# Crystals that contain selenium compared by volume per atom, elastic constant C11 and transverse speed of sound

The values below are calculated with PBEsol in SIESTA and cover the volume per atom, elastic constant C11 and transverse speed of sound of 9 crystals that contain selenium.

| crystal | volume per atom (Å³) | C11 (GPa) | transverse speed of sound (km/s) |
|---|---|---|---|
| LiInSe2 (I-42d) | 26.205 | 39.2 | 1.683 |
| NbAu3Te3Se (R3m) | 29.829 | 47.6 | 1.358 |
| Cd8Te4Se3S (P3m1) | 30.257 | 67.3 | 1.492 |
| Mg2AlAgSe4 (I-42m) | 25.608 | 67.5 | 1.877 |
| Ca3Te2Se (P-6m2) | 29.460 | 73.8 | 2.446 |
| HgSe (zinc blende) | 28.429 | 79.0 | 1.454 |
| MgCd3SeS3 (R3m) | 24.809 | 90.2 | 1.891 |
| Sn2SeS (R-3m) | 25.488 | 102.1 | 2.420 |
| ScSe (rock salt) | 19.923 | 222.9 | 2.897 |

The highest elastic constant C11 belongs to ScSe, with 222.9 GPa. At the other end, the elastic constant C11 of LiInSe2 is lowest, with 39.2 GPa. The volume per atom mostly decreases as the elastic constant C11 increases: a higher elastic constant C11 usually comes with a smaller volume per atom. The tendency does not hold for Cd8Te4Se3S and LiInSe2. With an elastic constant C11 of 67.3 GPa, Cd8Te4Se3S exceeds LiInSe2 (39.2 GPa) in this respect, but its volume per atom of 30.257 Å³ is larger than that of LiInSe2, which is 26.205 Å³.